### Results for point defects in crystals that contain aluminium: maximum gap near the Fermi level and substitution energy

The following 10 point defects in crystals that contain aluminium were calculated with r2SCAN. The program was VASP 6.6.1. The table shows their maximum gap near the Fermi level and substitution energy.

| crystal | crystal structure | defect | max. gap near the Fermi level (eV) | substitution energy (eV) |
|---|---|---|---|---|
| Al4GaSb2As3 | Imm2 | In-doped, cell of 30 atoms | 1.1 | 0.3 |
| Al3Ga4As5P2 | R3m | In-doped, cell of 42 atoms | 1.2 | 0.4 |
| AlAgS2 | P3m1 | Sn-doped, cell of 36 atoms | 1.4 | 2.9 |
| Al5In2As4P3 | R3m | Si-doped, cell of 42 atoms | 1.5 | 2.6 |
| AlAgTe2 | I-42d | In-doped, cell of 40 atoms | 1.5 | 0.3 |
| AlAs | zinc blende | Si-doped, cell of 54 atoms | 1.6 | 2.6 |
| Al2SiGeO7 | Cm | Sb-doped, cell of 44 atoms | 1.8 | 7.3 |
| Al2AsP | R3m | Mg-doped, cell of 28 atoms | 1.8 | 1.1 |
| ScAl5N6 | C2/m | S-doped, cell of 36 atoms | 3.1 | 5.4 |
| LaAlO3 | R-3c | Bi-doped, cell of 40 atoms | 3.3 | 9.5 |

A trend is visible. Crystals with a higher substitution energy mostly show a larger maximum gap near the Fermi level. Compare Sn-doped AlAgS2 and Mg-doped Al2AsP. The substitution energy of Sn-doped AlAgS2 is higher, at 2.9 eV against 1.1 eV. Yet its maximum gap near the Fermi level is smaller: 1.4 eV against 1.8 eV. Of the crystals listed, 5 contain arsenic. Their mean substitution energy is 1.4 eV. The mean for the remainder is 5.1 eV. Here the defects carry no charge. Their energies are referenced to the pure elements, with which atoms are exchanged.